Calculations with WC in FLEUR were carried out for 10 crystals that contain aluminium. The table lists the resulting degree of spin polarisation near the Fermi level and Fermi velocity. Before these calculations, all structures were relaxed with PBEsol.

| crystal | structure | degree of spin polarisation (%) | mean Fermi velocity (×10⁵ m/s) |
|---|---|---|---|
| AlFe2Mo | Heusler | 81.91 | 1.9 |
| TaMn2Al | Heusler | 92.75 | 2.3 |
| NbMn2Al | Heusler | 92.30 | 2.4 |
| AlCo | P3m1 | 41.54 | 2.4 |
| AlCoCu | P3m1 | 41.52 | 2.6 |
| AlCoRh | P3m1 | 35.60 | 3.0 |
| AlRhRu | Pmmm | 2.73 | 3.0 |
| Mn2AlCu | Pmmm | 30.01 | 3.1 |
| MnAlNi2 | Heusler | 33.34 | 4.2 |
| MnAl | P4/mmm | 38.71 | 4.7 |

A higher Fermi velocity mostly went together with a lower degree of spin polarisation near the Fermi level. MnAl and AlRhRu went against this trend. MnAl had the higher Fermi velocity of the two (4.7 ×10⁵ m/s against 3.0 ×10⁵ m/s), yet its degree of spin polarisation near the Fermi level was higher: 38.71 % against 2.73 %. TaMn2Al came out with the highest degree of spin polarisation near the Fermi level, 92.75 %. At the other end, AlRhRu gave 2.73 %.